The table lists the longitudinal speed of sound and shear modulus of 15 crystals that contain copper, as calculated at the PET-MAD-S 1.6 level with UPET 0.3.1. The mean atomic mass was determined from the formula of each crystal, not from the calculations.

| crystal | structure | longitudinal speed of sound (km/s) | mean atomic mass (u) | shear modulus (GPa) |
|---|---|---|---|---|
| TiCu4Ru | F-43m | 5.64 | 67 | 86 |
| Be2InCuS4 | I-42m | 5.98 | 41 | 40 |
| Mg2CuAuF6 | Fm-3m | 4.99 | 42 | 39 |
| ZnCu2SiS4 | I-4 | 5.54 | 44 | 33 |
| Al2Cu2TeS3 | C2 | 5.25 | 51 | 31 |
| MgTiCu2Te4 | I-4 | 3.56 | 89 | 11 |
| AlGaCu2Te4 | I-4 | 3.86 | 92 | 24 |
| CdCu2SiSe4 | I-4 | 4.18 | 73 | 24 |
| Al2Cu | antifluorite | 6.77 | 39 | 64 |
| Tl5CuSe8 | P-42m | 2.65 | 123 | 15 |
| Cu3AuPd2Sn6 | R3 | 3.63 | 109 | 25 |
| CuIr3 | Cu3Au type | 4.62 | 160 | 109 |
| CdCu2SnTe4 | Aem2 | 3.30 | 109 | 15 |
| GaCuTe2 | R3m | 3.72 | 97 | 23 |
| InCuSe2 | P3m1 | 3.74 | 84 | 18 |

Where the shear modulus is higher, the longitudinal speed of sound is mostly higher too. CuIr3 goes against this: its shear modulus is higher than that of Be2InCuS4 (109 GPa against 40 GPa), yet its longitudinal speed of sound is lower (4.62 km/s against 5.98 km/s).